# Computed transverse speed of sound, mean nearest-neighbour distance, elastic constant C33 and Young's modulus of selected crystals that contain germanium

The calculations used PET-OMat-S as implemented in UPET 0.3.1. They were carried out for 10 crystals that contain germanium. The table gives the resulting transverse speed of sound, mean nearest-neighbour distance, elastic constant C33 and Young's modulus.

| crystal | structure | transverse speed of sound (km/s) | mean nearest-neighbour distance (Å) | C33 (GPa) | Young's modulus (GPa) |
|---|---|---|---|---|---|
| Zn2CuAuGe2 | R3m | 1.388 | 2.5180 | 121.8 | 45.24 |
| Ta2Nb2WGe5 | R-3m | 1.804 | 2.6149 | 145.9 | 91.09 |
| Hf3Co3SiGe2 | P-6 | 2.680 | 2.5174 | 248.7 | 203.71 |
| Fe6CoGe | P4/mmm | 2.830 | 2.4640 | 172.2 | 172.45 |
| TaNi6Si3Ge3 | P-6m2 | 2.980 | 2.4324 | 351.3 | 193.98 |
| LiFe3Co3Si2Ge2 | R3m | 3.304 | 2.3834 | 301.2 | 195.34 |
| NbMoGe4 | P4/mmm | 3.570 | 2.7324 | 288.7 | 252.93 |
| Ti2Co2SiGe | P-6 | 3.598 | 2.4241 | 249.7 | 217.04 |
| Li2MoGeO6 | R-3 | 4.678 | 1.9264 | 275.5 | 252.51 |
| Si9Ge | R3m | 4.751 | 2.3697 | 178.5 | 143.28 |

- The transverse speed of sound and the mean nearest-neighbour distance tend to move in opposite directions. This holds for most entries.
- NbMoGe4 and Hf3Co3SiGe2 go against this tendency. NbMoGe4 has the higher transverse speed of sound, 3.570 km/s against 2.680 km/s. Yet its mean nearest-neighbour distance is larger, 2.7324 Å against 2.5174 Å.
- Si9Ge has the highest transverse speed of sound of the table, 4.751 km/s. Zn2CuAuGe2 has the lowest, 1.388 km/s.